## Crystals that contain ruthenium: formation energy and mean nearest-neighbour distance

Calculations with PBEsol in the unnamed plane-wave code provided the formation energy and mean nearest-neighbour distance of 16 crystals that contain ruthenium, which are summarized in the table below. The mean atomic mass requires no calculation of the crystal. It is obtained from the formula alone.

```
crystal      structure  formation energy (eV/atom)  mean nearest-neighbour distance (Å)  mean atomic mass (u)
LaCeRu2Sn2       P-6m2                       -0.39                                 2.87                119.76
InRu2Pb3          Fmmm                        0.36                                 2.81                156.43
TaAl2Ru         I4/mmm                       -0.18                                 2.74                 84.00
YZrCu2Ru2         P3m1                       -0.24                                 2.68                 84.89
LaRuSi        P6_3/mmc                       -0.62                                 2.64                 89.36
YRu2Ge2         I4/mmm                       -0.67                                 2.57                 87.26
PdRuSi2         P4/mmm                       -0.48                                 2.55                 65.91
RuMoSi4         P4/mmm                       -0.28                                 2.47                 51.56
RuSi           WC type                       -0.55                                 2.46                 64.58
Ru3MoSi4         P-6m2                       -0.52                                 2.46                 63.94
PdRu3Si2Ge2         Pm                       -0.50                                 2.43                 76.38
Ni3RuSiGe3          Pm                       -0.42                                 2.35                 65.39
CoNiIrRuSi8       Pmm2                       -0.49                                 2.34                 52.97
Sr2TiRuO6        Fm-3m                       -2.59                                 2.10                 42.02
La2AlRuO6       P4/mmm                       -2.73                                 2.04                 50.19
Ir3RuO8           Immm                       -0.95                                 1.95                 67.14
```

When the crystals are compared pairwise, the one with the higher mean atomic mass mostly has the larger mean nearest-neighbour distance too. Against this trend, Ir3RuO8 has a higher mean atomic mass than RuMoSi4 (67.14 u versus 51.56 u), and still the mean nearest-neighbour distance of Ir3RuO8 is smaller: 1.95 Å against 2.47 Å. Of all entries, Ir3RuO8 shows the smallest mean nearest-neighbour distance, 1.95 Å, and LaCeRu2Sn2 the largest, 2.87 Å.